## Crystals of four elements: formation energy and shear modulus

I run PBEsol calculations in VASP for 13 crystals of four elements, and the table shows the resulting formation energy and shear modulus. The calculations do not tell us whether every one of these crystals can be made, and some are known only on paper.

```
crystal             formation energy (eV/atom)  shear modulus (GPa)
Si2GeSnO8 (Pm)                         -2.2036                142.8
ScAlIn2N4 (P2/m)                       -0.6798                117.7
AlB4As4N (R3m)                         -0.2474                115.7
MgMn6InC2 (Fm-3m)                      -0.0231                 96.5
Y2ScInN4 (P4mm)                        -1.3806                 89.0
BPS3O (P1)                             -0.7492                 35.5
Ga2In3As2P3 (Imm2)                     -0.2375                 35.1
Li2Be2SbAs (P-6m2)                     -0.2635                 31.6
VCu3SeS3 (R3m)                         -0.5934                 26.8
In2AgAsSe2 (I-4m2)                     -0.3021                 17.3
Cd2Hg2SeS3 (P3m1)                      -0.3791                 15.8
Tl2CuAgTe4 (I-4)                       -0.0707                 14.3
Cs2Ge2Br3Cl3 (Cm)                      -1.3267                  9.8
```

Sorting by formation energy does not bring the shear modulus into any clear order in this set. Of the crystals in the table, 4 contain arsenic. Their mean formation energy is -0.2626 eV/atom, against -0.8229 eV/atom for the others. The formation energy is highest for MgMn6InC2, at -0.0231 eV/atom, and lowest for Si2GeSnO8, at -2.2036 eV/atom.